The minimum optical phonon frequency, formation energy, bulk modulus and elastic constant C44 of 17 crystals of three elements, calculated at the MACE-MPA-0 level with MACE 0.3.16, are listed in the table.

| crystal | structure | min. optical phonon at Γ (cm⁻¹) | formation energy (eV/atom) | bulk modulus (GPa) | C44 (GPa) |
|---|---|---|---|---|---|
| Gd2YO2 | I4/mmm | 60.7 | -2.2404 | 60.02 | 17.68 |
| Y3Zn2Au | P4/mmm | 55.6 | -0.5400 | 64.53 | 39.17 |
| TiAlCo4 | F-43m | 46.8 | -0.3102 | 193.30 | 84.51 |
| AlGaO3 | R3c | 185.3 | -2.5764 | 219.42 | 105.62 |
| Mg5Cd2O7 | R-3m | 59.2 | -2.3124 | 142.61 | 69.57 |
| MnFeB2 | I-4m2 | 187.6 | -0.4623 | 251.35 | 246.36 |
| WGeC2 | P-4m2 | 124.0 | 0.5384 | 205.58 | 77.74 |
| GaFe2Si | P-6m2 | 81.7 | -0.2444 | 137.40 | 69.52 |
| Ga6AsN5 | P3m1 | 44.7 | -0.3548 | 112.27 | 44.40 |
| HfTiN2 | P4/mmm | 140.2 | -1.7802 | 267.44 | 108.72 |
| ZrSnC2 | P-4m2 | 94.2 | 0.4257 | 100.89 | 30.57 |
| LiNiSn2 | P-3m1 | 116.4 | -0.2423 | 37.42 | 26.10 |
| AlPtW6 | Pm-3 | 77.0 | -0.0472 | 325.54 | 97.83 |
| TaNbN | P3m1 | 111.5 | -0.8552 | 268.41 | 33.88 |
| Al2AsP | R-3m | 113.8 | -0.2829 | 93.43 | 49.10 |
| Al2CoPt | P3m1 | 26.2 | -0.2920 | 149.91 | 44.05 |
| Ca4BiAs | I4mm | 65.3 | -0.8219 | 32.13 | 22.30 |

A broad positive correlation between elastic constant C44 and bulk modulus is observed, with a higher elastic constant C44 mostly going together with a higher bulk modulus. This tendency is not followed by Mg5Cd2O7 and TaNbN. Although the elastic constant C44 of Mg5Cd2O7 is higher (69.57 GPa against 33.88 GPa), its bulk modulus of 142.61 GPa is lower than the 268.41 GPa of TaNbN. A mean bulk modulus of 79.28 GPa is found for the 3 crystals that contain arsenic, and of 173.13 GPa for the others. The highest bulk modulus is found for AlPtW6 (325.54 GPa), the lowest for Ca4BiAs (32.13 GPa).